Calculated Poisson's ratio, formation energy and bulk modulus for crystals of space group P-43m

We calculated the Poisson's ratio, formation energy and bulk modulus of 6 crystals of space group P-43m with r2SCAN in VASP 6.6.1, and the table collects the results.

| crystal | Poisson's ratio | formation energy (eV/atom) | bulk modulus (GPa) |
|---|---|---|---|
| Al3InP4 | 0.27 | -0.64 | 85.10 |
| Si3P4 | 0.19 | -0.14 | 79.43 |
| SiGe7 | 0.19 | 0.01 | 75.58 |
| Si3As4 | 0.21 | -0.05 | 66.10 |
| Si3Sb4 | 0.26 | 0.20 | 47.25 |
| Si3Bi4 | 0.29 | 0.31 | 42.41 |

Al3InP4 has the highest bulk modulus in the table, 85.10 GPa, and Si3Bi4 the lowest, 42.41 GPa. The formation energy and the bulk modulus tend to move in opposite directions: a higher formation energy usually means a lower bulk modulus. The tendency does not hold for SiGe7 and Si3As4. Although SiGe7 has the higher formation energy, 0.01 eV/atom compared with -0.05 eV/atom, its bulk modulus of 75.58 GPa is higher than the 66.10 GPa of Si3As4.